Calculations with PBEsol in VASP were carried out for 11 films that contain bismuth. The table lists the resulting surface energy, electron affinity, minimum direct gap and ionisation energy.

```
crystal            crystal structure    film  surface energy (J/m²)  electron affinity (eV)  minimum direct gap (eV)  ionisation energy (eV)
Bi2Sb2Te5Se(010)                  Cm   6.4 Å                  0.438                   4.430                    0.228                     4.6
BaNaBi(10-10)                  P-62m  22.3 Å                  0.559                   2.410                    0.297                     2.7
BiSb3Te6(010)                     Cm   4.3 Å                  0.237                   4.058                    0.732                     4.8
Al3GaBiAs3(11-20)                R3m   8.3 Å                  0.572                   4.167                    1.025                     4.9
AgBiPI(11-20)                    R3m   8.1 Å                  0.242                   4.211                    1.027                     4.9
AgBi2S3Br(010)                P2_1/m   6.0 Å                  0.511                   4.652                    1.102                     5.7
Bi2TeO2(101)                  I4/mmm   7.6 Å                  0.503                   3.196                    1.112                     4.1
In2Ag3BiO6(010)                 C2/m   5.1 Å                  0.886                   3.776                    1.130                     4.9
CaMg2Bi2(11-20)                P-3m1   4.7 Å                  0.541                   3.308                    1.228                     4.5
GaBiO3(11-20)                    R3c   8.3 Å                  1.023                   4.161                    2.304                     6.5
NaBiF6(001)                    Fm-3m  13.0 Å                  0.083                   7.037                    2.861                     9.9
```

In most cases, the crystals with the higher ionisation energy also showed the larger electron affinity. Against the tendency, In2Ag3BiO6(010) shows a higher ionisation energy than Bi2Sb2Te5Se(010) (4.9 eV vs. 4.6 eV), while its electron affinity is smaller (3.776 eV vs. 4.430 eV). The ionisation energy was highest for NaBiF6(001) (9.9 eV) and lowest for BaNaBi(10-10) (2.7 eV).